GPAW 26.7.0 was used to compute the density, mean nearest-neighbour distance, Fermi velocity and density of states near the Fermi level of 16 elemental crystals with rSCAN. The table collects the results.

```json
[
  {"crystal": "Ta", "structure": "bcc", "density (g/cm³)": 16.622, "mean nearest-neighbour distance (Å)": 2.86, "mean Fermi velocity (×10⁵ m/s)": 6.15, "DOS within 0.2 eV of the Fermi level (states/eV per atom)": 1.264},
  {"crystal": "Mo", "structure": "bcc", "density (g/cm³)": 10.208, "mean nearest-neighbour distance (Å)": 2.73, "mean Fermi velocity (×10⁵ m/s)": 8.24, "DOS within 0.2 eV of the Fermi level (states/eV per atom)": 0.587},
  {"crystal": "Tl", "structure": "hcp", "density (g/cm³)": 11.336, "mean nearest-neighbour distance (Å)": 3.41, "mean Fermi velocity (×10⁵ m/s)": 11.34, "DOS within 0.2 eV of the Fermi level (states/eV per atom)": 0.424},
  {"crystal": "In", "structure": "bcc", "density (g/cm³)": 7.192, "mean nearest-neighbour distance (Å)": 3.25, "mean Fermi velocity (×10⁵ m/s)": 15.95, "DOS within 0.2 eV of the Fermi level (states/eV per atom)": 0.443},
  {"crystal": "Y", "structure": "hcp", "density (g/cm³)": 4.425, "mean nearest-neighbour distance (Å)": 3.56, "mean Fermi velocity (×10⁵ m/s)": 2.75, "DOS within 0.2 eV of the Fermi level (states/eV per atom)": 1.889},
  {"crystal": "Rh", "structure": "hcp", "density (g/cm³)": 12.278, "mean nearest-neighbour distance (Å)": 2.69, "mean Fermi velocity (×10⁵ m/s)": 3.83, "DOS within 0.2 eV of the Fermi level (states/eV per atom)": 1.671},
  {"crystal": "Ta", "structure": "hcp", "density (g/cm³)": 16.263, "mean nearest-neighbour distance (Å)": 2.88, "mean Fermi velocity (×10⁵ m/s)": 5.07, "DOS within 0.2 eV of the Fermi level (states/eV per atom)": 1.222},
  {"crystal": "Si", "structure": "I4_1/amd", "density (g/cm³)": 3.064, "mean nearest-neighbour distance (Å)": 2.47, "mean Fermi velocity (×10⁵ m/s)": 13.16, "DOS within 0.2 eV of the Fermi level (states/eV per atom)": 0.329},
  {"crystal": "La", "structure": "bcc", "density (g/cm³)": 6.014, "mean nearest-neighbour distance (Å)": 3.68, "mean Fermi velocity (×10⁵ m/s)": 2.96, "DOS within 0.2 eV of the Fermi level (states/eV per atom)": 2.765},
  {"crystal": "W", "structure": "fcc", "density (g/cm³)": 18.864, "mean nearest-neighbour distance (Å)": 2.84, "mean Fermi velocity (×10⁵ m/s)": 4.65, "DOS within 0.2 eV of the Fermi level (states/eV per atom)": 1.286},
  {"crystal": "Se", "structure": "Pm-3m", "density (g/cm³)": 5.896, "mean nearest-neighbour distance (Å)": 2.81, "mean Fermi velocity (×10⁵ m/s)": 15.96, "DOS within 0.2 eV of the Fermi level (states/eV per atom)": 0.489},
  {"crystal": "Sn", "structure": "Pm-3m", "density (g/cm³)": 6.889, "mean nearest-neighbour distance (Å)": 3.06, "mean Fermi velocity (×10⁵ m/s)": 13.51, "DOS within 0.2 eV of the Fermi level (states/eV per atom)": 0.550},
  {"crystal": "Nb", "structure": "bcc", "density (g/cm³)": 8.630, "mean nearest-neighbour distance (Å)": 2.85, "mean Fermi velocity (×10⁵ m/s)": 5.83, "DOS within 0.2 eV of the Fermi level (states/eV per atom)": 1.456},
  {"crystal": "Hf", "structure": "hcp", "density (g/cm³)": 13.260, "mean nearest-neighbour distance (Å)": 3.12, "mean Fermi velocity (×10⁵ m/s)": 4.62, "DOS within 0.2 eV of the Fermi level (states/eV per atom)": 0.665},
  {"crystal": "Ru", "structure": "hcp", "density (g/cm³)": 12.460, "mean nearest-neighbour distance (Å)": 2.64, "mean Fermi velocity (×10⁵ m/s)": 6.65, "DOS within 0.2 eV of the Fermi level (states/eV per atom)": 0.796},
  {"crystal": "Ti", "structure": "fcc", "density (g/cm³)": 4.620, "mean nearest-neighbour distance (Å)": 2.90, "mean Fermi velocity (×10⁵ m/s)": 3.51, "DOS within 0.2 eV of the Fermi level (states/eV per atom)": 1.572}
]
```

There is a clear trend. A higher Fermi velocity tends to come with a lower density of states near the Fermi level. A few crystals may break it. Not every crystal fits. Ta (bcc) has a higher Fermi velocity than Hf, 6.15 ×10⁵ m/s against 4.62 ×10⁵ m/s. Yet its density of states near the Fermi level is higher, 1.264 states/eV per atom against 0.665 states/eV per atom. Se has the highest Fermi velocity in the table, at 15.96 ×10⁵ m/s. Y has the lowest, at 2.75 ×10⁵ m/s.